Crystals that contain zirconium: formation energy, density and density of states near the Fermi level

VASP calculations with TM give the formation energy, density and density of states near the Fermi level of the 8 crystals that contain zirconium listed here.

| crystal | structure | formation energy (eV/atom) | density (g/cm³) | DOS within 0.2 eV of the Fermi level (states/eV per atom) |
|---|---|---|---|---|
| Zr3W2N5 | P-6m2 | -1.0678 | 10.423 | 0.256 |
| Zr5Se4 | I4/m | -1.2392 | 6.563 | 0.638 |
| ZrHfTiN3 | Imm2 | -1.8401 | 8.978 | 0.391 |
| ZrTiNbN3 | Imm2 | -1.5926 | 7.044 | 0.395 |
| ZrAu | P4/nmm | -0.5282 | 12.240 | 0.525 |
| Ba2ScZrO6 | Fm-3m | -3.2006 | 5.683 | 0.702 |
| ZrTaSi | P4/nmm | -0.8077 | 9.273 | 0.437 |
| Zr4CN | Cmmm | -1.0210 | 6.561 | 0.616 |

The density of states near the Fermi level ranges from 0.256 states/eV per atom for Zr3W2N5 to 0.702 states/eV per atom for Ba2ScZrO6. Where the density is higher, the density of states near the Fermi level is usually lower. Compared with ZrHfTiN3, ZrAu has a higher density, 12.240 g/cm³ against 8.978 g/cm³, but a higher density of states near the Fermi level, 0.525 states/eV per atom against 0.391 states/eV per atom. Crystals that contain nitrogen (4 in total) average 0.414 states/eV per atom in density of states near the Fermi level, the others 0.576 states/eV per atom.